### Calculated elastic constant C12 and minimum optical phonon frequency for crystals of space group P3m1

The following table gives calculated values of elastic constant C12 and minimum optical phonon frequency for 6 crystals of space group P3m1. All calculations used PBE and were run in VASP.

| crystal | C12 (GPa) | min. optical phonon at Γ (cm⁻¹) |
|---|---|---|
| HfMoCN | 184 | 135.25 |
| LiYSO | 86 | 122.63 |
| YGaO3 | 90 | 90.23 |
| LuY2Ni3Sb3 | 52 | 75.82 |
| Cd2SnSeS2 | 49 | 36.33 |
| Mg2Cd2TeS3 | 38 | 26.57 |

Crystals with a higher elastic constant C12 tend to have a higher minimum optical phonon frequency as well. The trend does not hold for every pair. YGaO3 has the higher elastic constant C12 (90 GPa against 86 GPa), yet its minimum optical phonon frequency is lower than that of LiYSO (90.23 cm⁻¹ against 122.63 cm⁻¹).